This table covers 12 crystals of the NiAs type. Their lattice parameter a and density were calculated with PBEsol using GPAW.

\begin{tabular}{lrr}
\hline
crystal & a (Å) & density (g/cm³) \\
\hline
BP & 3.04 & 3.426 \\
AlAs & 3.74 & 4.679 \\
BeSe & 3.49 & 5.030 \\
BAs & 3.21 & 5.846 \\
GaAs & 3.71 & 6.324 \\
InSe & 3.96 & 6.567 \\
MgPb & 4.57 & 7.041 \\
MnSb & 3.98 & 7.874 \\
BiSe & 3.84 & 8.969 \\
GePb & 3.88 & 9.129 \\
RuGe & 3.41 & 9.535 \\
OsSi & 3.38 & 12.565 \\
\hline
\end{tabular}

No clear relation between density and lattice parameter a appears in this table. Replacing one element by the next in its group gives no steady trend in lattice parameter a: BAs 3.21 Å, AlAs 3.74 Å, GaAs 3.71 Å.